Crystals of space group P-4m2: minimum optical phonon frequency, mean nearest-neighbour distance and maximum zone-centre phonon frequency without LO shift

For 7 crystals of space group P-4m2, the table gives minimum optical phonon frequency, mean nearest-neighbour distance and maximum zone-centre phonon frequency without LO shift. The values come from SevenNet-0+D3(BJ) calculations run in SevenNet 0.13.0. The column of mean atomic mass is taken from the formulas alone.

```
crystal   min. optical phonon at Γ (cm⁻¹)  mean nearest-neighbour distance (Å)  max. phonon at Γ, no LO shift (cm⁻¹)  mean atomic mass (u)
CuAgCl2                             28.52                                 2.38                                   235                  60.6
GaBSb2                              78.65                                 2.36                                   536                  81.0
Ga4Sb3P                             41.82                                 2.54                                   301                  84.4
GaAlSb2                             68.46                                 2.66                                   310                  85.1
Al4BiSb3                            45.23                                 2.68                                   311                  85.3
GaInSb2                             50.84                                 2.71                                   184                 107.0
HgCdTe2                             19.24                                 2.83                                   145                 142.1
```

Mean nearest-neighbour distance ranges from 2.36 Å for GaBSb2 up to 2.83 Å for HgCdTe2. As a rule, the entries with a larger mean nearest-neighbour distance are also those with a higher mean atomic mass. Compare CuAgCl2 with GaBSb2. CuAgCl2 has the larger mean nearest-neighbour distance, 2.38 Å against 2.36 Å, and still its mean atomic mass of 60.6 u is lower than the 81.0 u of GaBSb2.